Longitudinal speed of sound, volume per atom and Young's modulus of crystals that contain aluminium

The 16 crystals that contain aluminium in the table below were treated with PBEsol in GPAW 26.7.0, and their calculated longitudinal speed of sound, volume per atom and Young's modulus are listed. Unlike the other columns, the mean atomic mass is obtained from the formula rather than from the calculations.

```
crystal                longitudinal speed of sound (km/s)  volume per atom (Å³)  Young's modulus (GPa)  mean atomic mass (u)
Al3Sb2As (Cmcm)                                      4.43                  21.3                  61.70                  66.6
Al2InP2N (I-4m2)                                     6.40                  17.7                 114.98                  40.8
AlGaAu (half-Heusler)                                4.12                  18.3                  82.76                  97.9
TiAlFeCo (F-43m)                                     7.65                  11.9                 331.86                  47.4
AlRu2Mo (Heusler)                                    6.35                  13.9                 256.49                  81.3
Al3In (Cmmm)                                         4.53                  18.7                  47.79                  48.9
Al6SbAs3P2 (P31m)                                    6.00                  23.0                  96.57                  47.5
Al2PtRu (P4/mmm)                                     5.83                  13.6                 283.19                  87.5
Al2AsP (Pmn2_1)                                      6.67                  21.7                 108.08                  40.0
MgZn2Al3Sb3Te3 (Cm)                                  4.17                  29.3                  60.97                  82.0
LiAlPtSn (F-43m)                                     3.92                  16.1                  62.17                  86.9
AlCuSe2 (I-42d)                                      4.82                  21.4                  77.16                  62.1
SrAlGaSe4 (P4/nbm)                                   3.67                  26.0                  51.38                  71.5
Al6Ru (R-3)                                          7.17                  15.0                 174.29                  37.6
GaAlAs2 (P-4m2)                                      5.31                  23.0                 103.08                  61.6
AlBO3 (R-3c)                                        10.68                   8.0                 349.33                  17.2
```

Values of the longitudinal speed of sound range from 3.67 km/s for SrAlGaSe4 to 10.68 km/s for AlBO3. Crystals with a higher Young's modulus generally have a higher longitudinal speed of sound as well. This tendency is not without exceptions. Al2PtRu has a higher Young's modulus than Al2AsP (283.19 GPa against 108.08 GPa), yet its longitudinal speed of sound is lower (5.83 km/s against 6.67 km/s). Crystals that contain gallium, of which there are 3, show a mean longitudinal speed of sound of 4.37 km/s, against 6.05 km/s for the rest of the table.